**Computed maximum shift of a host atom, defect formation energy and outward shift of the neighbours for point defects in crystals that contain nitrogen**

For 9 point defects in crystals that contain nitrogen, the table gives the maximum shift of a host atom, defect formation energy and outward shift of the neighbours as calculated with PBEsol in VASP 6.6.1.

```
crystal,crystal structure,defect,max. shift of a host atom (Å),defect formation energy (eV),mean outward shift of neighbours (Å)
Si2GeN4,Imma,"Si-on-N antisite (next to 1 Ge and 3 Si), cell of 28 atoms",0.47,8.3,0.219
Ba2N,R-3m,"N vacancy, cell of 35 atoms",0.16,0.5,0.152
TiNb2MoN4,Pmm2,"Mo vacancy, cell of 31 atoms",0.13,0.9,0.095
HfNb2CN2,P-3m1,"Nb vacancy, cell of 23 atoms",0.10,2.6,0.025
Zr2HfN3,Cmcm,"N vacancy (next to 2 Hf and 4 Zr), cell of 23 atoms",0.07,3.6,0.051
AlGa4In3N8,Pm,"Al-on-Ga antisite (site 2 of 4), cell of 32 atoms",0.05,-1.6,-0.045
GaAlN2,Cm,"Ga-on-Al antisite (site 1 of 3), cell of 24 atoms",0.05,1.8,0.042
Hf3TiN4,Pm-3m,"Ti-on-Hf antisite, cell of 32 atoms",0.05,0.2,-0.019
Ti2AlN,P6_3/mmc,"Al-on-Ti antisite, cell of 32 atoms",0.03,2.0,-0.031
```

In most cases, the crystal with the larger maximum shift of a host atom also has the larger outward shift of the neighbours. Compared with the N vacancy in Zr2HfN3, the Nb vacancy in HfNb2CN2 has a larger maximum shift of a host atom (0.10 Å against 0.07 Å) but a smaller outward shift of the neighbours (0.025 Å against 0.051 Å), contrary to the trend. With 0.47 Å, the Si-on-N antisite in Si2GeN4 tops the table in maximum shift of a host atom, and the Al-on-Ti antisite in Ti2AlN comes last with 0.03 Å. We treat the defects as neutral and take the pure elements as the reservoirs for exchanged atoms.